# Formation energy and Debye temperature of crystals of four elements

The 15 crystals of four elements in the following table were each treated with PET-OMat-S+D3(BJ) in UPET, and the table shows the calculated formation energy and Debye temperature.

```
crystal,structure,formation energy (eV/atom),elastic Debye temperature (K)
ZnAgPS4,I-4,-0.4410,234.9
AlGa4InAs6,R3,-0.2763,305.9
Cd4Te2SeS,Pm,-0.4553,158.1
Mg2GeSnN4,Pc,-0.5927,536.8
YScGa2N4,I-4,-1.0620,412.3
MgZn2Cd3S6,P3m1,-0.8590,260.3
Ga3SbAsP,Imm2,-0.2150,306.4
Rb4PdPtC4,C2/m,-0.0162,215.6
Al3GaIn2Sb6,C2,-0.0444,232.7
CdCu2SiTe4,Ama2,-0.0712,202.2
LiAgB2S4,I-4,-0.6431,396.5
K2AlInTe4,I-42m,-0.7431,169.3
Cs2V2I3Br3,P-6m2,-1.3111,120.7
ZnGa4CdSe8,C2,-0.6020,238.7
YAl2InN4,P2/m,-1.0017,682.1
```

At the top of the range for formation energy is Rb4PdPtC4, with -0.0162 eV/atom. At the bottom is Cs2V2I3Br3, with -1.3111 eV/atom. The formation energy and the Debye temperature do not appear to be related in any clear way for these crystals. Of the crystals in the table, 3 contain nitrogen. Their mean formation energy is -0.8855 eV/atom, whereas that of the rest is -0.4731 eV/atom. Compare Mg2GeSnN4 and ZnGa4CdSe8. Their formation energies are close, -0.5927 eV/atom and -0.6020 eV/atom, yet their Debye temperatures are not: 536.8 K for Mg2GeSnN4 against 238.7 K for ZnGa4CdSe8.